Crystals that contain aluminium: densities of states near the Fermi level

Listed below are 6 crystals that contain aluminium together with their densities of states near the Fermi level, as obtained from calculations with optB88-vdW in SIESTA. The geometries were not optimized with the present method. They had been relaxed with PBE+D3(BJ) in advance. Unlike the other columns, the mean atomic mass is derived from the formula alone and not from the calculations.

```json
[
  {"crystal": "Al2CuSiO6 (P-3m1)", "DOS within 0.2 eV of the Fermi level (states/eV per atom)": 0.30, "mean atomic mass (u)": 24.16},
  {"crystal": "AlBP2 (P-3m1)", "DOS within 0.2 eV of the Fermi level (states/eV per atom)": 0.32, "mean atomic mass (u)": 24.93},
  {"crystal": "GaAlP2 (P-3m1)", "DOS within 0.2 eV of the Fermi level (states/eV per atom)": 0.31, "mean atomic mass (u)": 39.66},
  {"crystal": "AlInP2 (P-3m1)", "DOS within 0.2 eV of the Fermi level (states/eV per atom)": 0.40, "mean atomic mass (u)": 50.94},
  {"crystal": "Ti5AlI2 (I4/mmm)", "DOS within 0.2 eV of the Fermi level (states/eV per atom)": 1.03, "mean atomic mass (u)": 65.01},
  {"crystal": "AlInSbN (Pm)", "DOS within 0.2 eV of the Fermi level (states/eV per atom)": 0.29, "mean atomic mass (u)": 69.39}
]
```

No clear relation between density of states near the Fermi level and mean atomic mass can be seen in this table.